Below are band gaps of 6 crystals of space group Cmc2_1. None of the values is measured. They were computed in GPAW with PBEsol. The geometries are r2SCAN-relaxed. Mean atomic mass comes from the chemical formula, not from the calculations.

```
crystal  mean atomic mass (u)  band gap (eV)
LiSi2N3                  17.5           5.17
Li2GeO3                  22.4           3.80
Na2GeS3                  35.8           2.32
Zn2CdS3                  56.6           1.62
Cu2SiS3                  41.9           1.18
Ag2GeS3                  64.1           0.43
```

LiSi2N3 has the largest band gap in the table: 5.17 eV. Ag2GeS3 has the smallest: 0.43 eV. The band gap and the mean atomic mass tend to move in opposite directions. Crystals with a larger band gap mostly have a lower mean atomic mass. Zn2CdS3 and Cu2SiS3 form an exception. Zn2CdS3 has a larger band gap (1.62 eV against 1.18 eV). Its mean atomic mass is higher all the same (56.6 u against 41.9 u).